### Crystals that contain oxygen: calculated mean nearest-neighbour distance and density

We calculated the mean nearest-neighbour distance and density of 9 crystals that contain oxygen with SevenNet-l3i5+D3(BJ) in SevenNet. The table gives the values. No calculation was needed for the mean atomic mass, which followed from the formula.

| crystal | structure | mean nearest-neighbour distance (Å) | density (g/cm³) | mean atomic mass (u) |
|---|---|---|---|---|
| ZnSnO2 | Cm | 2.08 | 5.45 | 54.0 |
| CdSnO3 | R-3 | 2.11 | 6.96 | 55.8 |
| HfZn2SnO6 | R3 | 2.01 | 7.50 | 52.4 |
| TiSiO4 | P2 | 1.68 | 2.53 | 23.3 |
| BaCa3Zr4O12 | P-42m | 2.19 | 4.90 | 40.7 |
| ScPO4 | I4_1/amd | 1.65 | 3.67 | 23.3 |
| LaLu2YO6 | Pm | 2.23 | 8.14 | 67.4 |
| Ba4ZrHf2PbO12 | I4/mmm | 2.26 | 7.71 | 69.8 |
| Si2GeSnO8 | P2/m | 1.82 | 5.60 | 31.3 |

- LaLu2YO6 gave the highest density of all the crystals listed (8.14 g/cm³), and TiSiO4 gave the lowest density (2.53 g/cm³).
- Across the table, the density was generally higher for crystals whose mean atomic mass was higher.
- Against this tendency, ZnSnO2 had a higher mean atomic mass than HfZn2SnO6 (54.0 u against 52.4 u) but a density that was lower (5.45 g/cm³ against 7.50 g/cm³).
- Although the atoms of ZnSnO2 were heavier, it was the less dense of the two because they took up more room, with a volume per atom of 16.453 Å³ against 11.604 Å³ for HfZn2SnO6.